Each of the 6 crystals of space group Cmc2_1 that contain arsenic in the table was calculated with GFN1-xTB in tblite, and the table gives the resulting Young's modulus and lattice parameter c.

```json
[
  {"crystal": "Al3AsP2", "Young's modulus (GPa)": 89.56, "c (Å)": 6.445},
  {"crystal": "In3AsP2", "Young's modulus (GPa)": 56.91, "c (Å)": 7.001},
  {"crystal": "Al3As2P", "Young's modulus (GPa)": 82.33, "c (Å)": 6.461},
  {"crystal": "B3As2N", "Young's modulus (GPa)": 410.38, "c (Å)": 5.080},
  {"crystal": "B3AsP2", "Young's modulus (GPa)": 315.69, "c (Å)": 5.388},
  {"crystal": "Al2GaAs3", "Young's modulus (GPa)": 76.23, "c (Å)": 6.566}
]
```

For every pair of crystals in the table, the one ranking higher in Young's modulus ranks lower in lattice parameter c. Averaged over the 3 crystals that contain aluminium, the lattice parameter c is 6.491 Å, while the remaining crystals average 5.823 Å. Among these crystals, In3AsP2 has the largest lattice parameter c, 7.001 Å, and B3As2N has the smallest, 5.080 Å.